## Table of transverse speed of sound, Poisson's ratio and longitudinal speed of sound across crystals that contain tin

The following table gives calculated transverse speed of sound, Poisson's ratio and longitudinal speed of sound for 9 crystals that contain tin. The calculations used PET-OMat-S and were carried out in UPET.

```
crystal,structure,transverse speed of sound (km/s),Poisson's ratio,longitudinal speed of sound (km/s)
CdAg2SnSe4,Ama2,1.315,0.39,3.1
Cs2SnPbCl6,P4/mmm,1.602,0.31,3.1
Sn2Pb2Te3Se,I4/mmm,1.674,0.29,3.1
Hg2GeSnAs4,I-4,1.824,0.31,3.5
NiCuSnBi,Pmm2,1.877,0.32,3.6
La5Sn3,P6_3/mcm,1.884,0.27,3.4
Sn3Se2S,Immm,2.006,0.30,3.8
ZrHf2Sn3N8,C2/m,3.446,0.27,6.1
Mg2SiSnN4,Pc,4.305,0.27,7.6
```

Sorting by longitudinal speed of sound and by transverse speed of sound gives broadly similar orders, since crystals with a higher longitudinal speed of sound tend to have a higher transverse speed of sound. When Hg2GeSnAs4 and La5Sn3 are compared, the tendency is reversed: Hg2GeSnAs4 has the higher longitudinal speed of sound, 3.5 km/s against 3.4 km/s, yet its transverse speed of sound is lower, 1.824 km/s against 1.884 km/s. The calculations cover structures regardless of whether they can be made. Some of these crystals exist only on paper.